Crystals that contain gallium compared by elastic constant C33, longitudinal speed of sound and shear modulus

The following table gives elastic constant C33, longitudinal speed of sound and shear modulus for each of 8 crystals that contain gallium, as calculated at the PBEsol level in the unnamed plane-wave code.

```json
[
  {"crystal": "Ga2Au", "structure": "CdI2 type", "C33 (GPa)": 181.88, "longitudinal speed of sound (km/s)": 3.293, "shear modulus (GPa)": 26.5},
  {"crystal": "AlGaBiAs", "structure": "P3m1", "C33 (GPa)": 107.45, "longitudinal speed of sound (km/s)": 3.836, "shear modulus (GPa)": 25.2},
  {"crystal": "Sr2CaGa3Sn3H3", "structure": "R3", "C33 (GPa)": 55.06, "longitudinal speed of sound (km/s)": 4.136, "shear modulus (GPa)": 33.5},
  {"crystal": "HfZn2Ga", "structure": "P4/mmm", "C33 (GPa)": 193.21, "longitudinal speed of sound (km/s)": 4.672, "shear modulus (GPa)": 74.8},
  {"crystal": "Ga3As2P", "structure": "P3m1", "C33 (GPa)": 153.22, "longitudinal speed of sound (km/s)": 5.247, "shear modulus (GPa)": 46.3},
  {"crystal": "Al4GaAs5", "structure": "R3m", "C33 (GPa)": 141.03, "longitudinal speed of sound (km/s)": 5.582, "shear modulus (GPa)": 40.2},
  {"crystal": "YGaIn2O6", "structure": "P-6m2", "C33 (GPa)": 226.40, "longitudinal speed of sound (km/s)": 5.976, "shear modulus (GPa)": 47.5},
  {"crystal": "Lu2AlGaO6", "structure": "R3", "C33 (GPa)": 250.14, "longitudinal speed of sound (km/s)": 6.066, "shear modulus (GPa)": 80.8}
]
```

When the crystals are compared pairwise, the one with the higher shear modulus mostly has the higher elastic constant C33 too. Against this trend, Al4GaAs5 has a higher shear modulus than Ga2Au (40.2 GPa versus 26.5 GPa), and still the elastic constant C33 of Al4GaAs5 is lower: 141.03 GPa against 181.88 GPa.